Maximum shift of a host atom, outward shift of the neighbours and maximum gap near the Fermi level in point defects in crystals that contain selenium, computed values

The table lists maximum shift of a host atom, outward shift of the neighbours and maximum gap near the Fermi level for 18 point defects in crystals that contain selenium, all calculated at the GFN1-xTB level with tblite.

| crystal | crystal structure | defect | max. shift of a host atom (Å) | mean outward shift of neighbours (Å) | max. gap near the Fermi level (eV) |
|---|---|---|---|---|---|
| W4SeS7 | Pm | Se-on-S antisite (site 5 of 7), cell of 24 atoms | 0.02 | 0.0 | 1.68 |
| W2Mo2Se7S | Cm | S-on-Se antisite (site 5 of 7), cell of 24 atoms | 0.02 | 0.0 | 1.14 |
| WMoSe2S2 | P-6m2 | Se-on-S antisite, cell of 24 atoms | 0.02 | 0.0 | 1.36 |
| W2MoSe2S4 | P3m1 | Mo-on-W antisite (site 1 of 2), cell of 36 atoms | 0.03 | 0.0 | 1.12 |
| WSeS | P-6m2 | S-on-Se antisite (site 1 of 2), cell of 36 atoms | 0.03 | 0.0 | 1.10 |
| WMo3Se5S3 | P3m1 | S-on-Se antisite (site 5 of 5), cell of 36 atoms | 0.03 | 0.0 | 0.80 |
| W3MoSe6S2 | P3m1 | S-on-Se antisite (site 3 of 6), cell of 36 atoms | 0.04 | 0.0 | 0.97 |
| W2Mo2SeS7 | Pm | S-on-Mo antisite (next to 6 S), cell of 24 atoms | 0.08 | 0.0 | 0.64 |
| W2SeS3 | P3m1 | Se-on-W antisite (next to 3 S and 3 Se), cell of 24 atoms | 0.11 | 0.0 | 0.59 |
| W4Se3S5 | P3m1 | Se vacancy (site 2 of 3), cell of 35 atoms | 0.15 | −0.1 | 0.51 |
| MoSeS | P-6m2 | Se-on-Mo antisite (next to 6 S), +0.8% biaxial strain in the (0001) plane, cell of 24 atoms | 0.16 | 0.0 | 0.46 |
| W2Se3S | P-3m1 | Se vacancy (site 3 of 3), cell of 35 atoms | 0.17 | −0.1 | 0.36 |
| W4Se7S | P3m1 | Se vacancy (site 3 of 7), cell of 35 atoms | 0.18 | −0.1 | 0.44 |
| WMo3Se8 | Pmm2 | Se vacancy (site 4 of 4), cell of 23 atoms | 0.20 | −0.1 | 0.29 |
| WMoSe4 | P-6m2 | Se vacancy (next to 3 Mo), −1.2% biaxial strain in the (0001) plane, cell of 23 atoms | 0.22 | −0.1 | 0.43 |
| TiSe2 | – | Se vacancy, sheet, cell of 35 atoms | 0.41 | 0.4 | 0.27 |
| ZrSeS | – | Zr vacancy (next to 2 S and 4 Se), sheet, cell of 35 atoms | 0.70 | −0.2 | 0.84 |
| PtSe2 | – | Pt vacancy, sheet, cell of 35 atoms | 0.76 | −0.2 | 0.57 |

The maximum shift of a host atom mostly runs against the maximum gap near the Fermi level here, with some exceptions. Not every pair fits. The Zr vacancy in ZrSeS has 0.84 eV for the maximum gap near the Fermi level and the Se-on-Mo antisite in MoSeS has 0.46 eV, but the maximum shift of a host atom of the Zr vacancy in ZrSeS (0.70 Å) is larger than that of the Se-on-Mo antisite in MoSeS (0.16 Å).

Of all entries, the Se-on-S antisite in W4SeS7 has the largest maximum gap near the Fermi level (1.68 eV) and the Se vacancy in TiSe2 the smallest (0.27 eV). Averaged over the 14 crystals that contain sulfur, the maximum gap near the Fermi level is 0.86 eV, against 0.39 eV for the rest.